Listed below are 7 point defects in crystals that contain hafnium together with their maximum atomic spin moment and maximum gap near the Fermi level. All values were obtained from PW91 calculations performed in SIESTA. The crystal structures were relaxed beforehand with PBE.

| crystal | crystal structure | defect | max. spin moment of an atom (μB) | max. gap near the Fermi level (eV) |
|---|---|---|---|---|
| HfSiO4 | I4_1/amd | Si vacancy, cell of 35 atoms | 0.80 | 4.2 |
| Hf2SiGeO8 | I-4 | Hf vacancy (site 2 of 2), cell of 23 atoms | 0.74 | 3.4 |
| ZrHfSi2O8 | I-4 | Si vacancy (site 2 of 2), cell of 59 atoms | 0.72 | 3.3 |
| Zr2HfTiO8 | Pm | Li interstitial, cell of 25 atoms | 0.71 | 3.2 |
| Hf3TiO8 | I-42m | Ta-doped, cell of 24 atoms | 0.45 | 3.1 |
| MgHfN2 | I-42d | In-doped, cell of 32 atoms | 0.16 | 2.5 |
| HfZn2SnO6 | R3 | 12.5% Ag | 0.35 | 1.8 |

As a tendency, the maximum gap near the Fermi level is larger for crystals whose maximum atomic spin moment is larger. The tendency does not hold for HfZn2SnO6 with 12.5% Ag and In-doped MgHfN2. Although the maximum atomic spin moment of HfZn2SnO6 with 12.5% Ag is larger (0.35 μB compared with 0.16 μB), its maximum gap near the Fermi level, 1.8 eV, is smaller than that of In-doped MgHfN2, 2.5 eV. Averaged over the 3 crystals that contain silicon, the maximum atomic spin moment is 0.75 μB, while the remaining crystals average 0.42 μB.